# Crystals that contain iron: maximum atomic spin moments

We look at 13 crystals that contain iron. Their maximum atomic spin moments were calculated with r2SCAN. The code was VASP. Geometry: relaxed with PBE before the calculations shown here. Note on the mass column: it is taken from the formula, not from the calculations.

| crystal | structure | max. spin moment of an atom (μB) | mean atomic mass (u) |
|---|---|---|---|
| VFeO4 | Cmcm | 4.131 | 28 |
| FeO | R-3m | 3.556 | 36 |
| Fe2Pd9Pt | P4/mmm | 3.532 | 105 |
| FeCuPt2 | P4/mmm | 3.457 | 127 |
| Fe3Co4Pt5 | Pmmm | 3.326 | 115 |
| Fe6PtSi | P4/mmm | 2.955 | 70 |
| Fe4As | P-43m | 2.826 | 60 |
| Fe5CoTe6 | P-3m1 | 2.588 | 92 |
| FeSn2 | I4/mcm | 2.450 | 98 |
| NbFe2 | P6_3/mmc | 2.438 | 68 |
| FeCoB2 | Pmn2_1 | 1.855 | 34 |
| FeNiB2 | Amm2 | 1.644 | 34 |
| VFe2Si | Heusler | 0.738 | 48 |

In this table, mean atomic mass and maximum atomic spin moment show no clear relation. VFeO4 has the largest maximum atomic spin moment, at 4.131 μB. VFe2Si has the smallest, at 0.738 μB. 4 crystals here contain platinum. Their mean maximum atomic spin moment is 3.317 μB. For the others, it is 2.470 μB.